For 15 crystals of space group P3m1, we calculated the effective electron mass and effective hole mass with r2SCAN+D3(BJ), using VASP. The results are collected in the following table. The structures used here come from an earlier relaxation with PBE+D3(BJ). Keep in mind that the mean atomic mass comes from the chemical formula, not from the calculations. Not all of these crystals may be possible to make, and calculations of this kind can't tell us which. Some exist only on paper.

```
crystal	mean atomic mass (u)	electron mass (mₑ)	hole mass (mₑ)
Ga4Tl4Se5S3	99	0.075	0.3
GaIn3Te2Se2	103	0.076	0.1
In4Te2SeS	103	0.094	0.2
GaInSe2	86	0.112	0.2
GaIn3Se4	91	0.112	0.2
Ga3InSe4	80	0.125	0.3
Ga4TeSeS2	69	0.166	0.3
Ga3InSeS3	62	0.186	0.4
Ga3InTe4	104	0.304	0.2
SnSeS	77	0.326	0.7
Sn4SeS7	65	0.362	0.6
Al2Ga5InTe8	96	0.363	0.2
CaPb2I6	135	0.375	0.9
Al2Ga5InSe8	72	0.553	0.4
Al2Ga5InS8	48	0.852	0.7
```

Crystals with a larger effective electron mass mostly have a larger effective hole mass as well. This does not hold for Ga3InTe4 and Ga4Tl4Se5S3. The effective electron mass of Ga3InTe4 is larger (0.304 mₑ against 0.075 mₑ), but its effective hole mass of 0.2 mₑ is smaller than the 0.3 mₑ of Ga4Tl4Se5S3.

Al2Ga5InTe8 and Ga3InSe4 form a further exception: Al2Ga5InTe8 has the larger effective electron mass of the two (0.363 mₑ against 0.125 mₑ), but its effective hole mass is smaller than that of Ga3InSe4 (0.2 mₑ against 0.3 mₑ). Going down the group in the series Al2Ga5InS8 0.852 mₑ, Al2Ga5InSe8 0.553 mₑ, Al2Ga5InTe8 0.363 mₑ, the effective electron mass falls at every step.